**Crystals that contain gallium compared by minimum direct gaps**

This table holds minimum direct gaps for 12 crystals that contain gallium. The values come from PBEsol calculations run in ABINIT. The mean atomic mass is not a result of the calculations. It follows directly from the formula.

```
crystal       structure  minimum direct gap (eV)  mean atomic mass (u)
LuGaO3             Imm2                      3.3                 58.54
Ga3InTl2P6        P-4m2                      0.3                 76.55
Al2GaBN4           P3m1                      3.4                 23.82
ScGaIn4N6            P3                      0.9                 54.83
Ga4Te3Se3            C2                      0.5                 89.86
Al2Ga2InP5         Imm2                      1.3                 46.31
ScAl2Ga2InN6         Cm                      2.1                 36.44
Al5GaP6              Cm                      1.8                 32.54
GaInO3               Cm                      1.5                 46.51
Al4GaAsP4            Cm                      1.7                 37.65
Ga8SbAs6P          Pmm2                      0.3                 72.50
Y6ScGaN8           P2/m                      0.2                 47.51
```

No crystal here exceeds the minimum direct gap of Al2GaBN4, which is 3.4 eV, and none falls below that of Y6ScGaN8, which is 0.2 eV. The mean atomic mass and the minimum direct gap tend to move in opposite directions: a higher mean atomic mass usually comes with a smaller minimum direct gap. Compare LuGaO3 with Al2Ga2InP5. With 58.54 u, LuGaO3 has a higher mean atomic mass than Al2Ga2InP5 (46.31 u), and still its minimum direct gap of 3.3 eV is larger than that of Al2Ga2InP5, which is 1.3 eV. Another case that does not fit is Ga4Te3Se3 compared with Y6ScGaN8. With 89.86 u, Ga4Te3Se3 has a higher mean atomic mass than Y6ScGaN8 with 47.51 u, and still the minimum direct gap of Ga4Te3Se3 (0.5 eV) is larger than that of Y6ScGaN8 (0.2 eV). Averaged over the 5 crystals that contain aluminium, the minimum direct gap is 2.1 eV, against 1.0 eV for the rest. These results do not show that each crystal can be made. Some of them exist only on paper.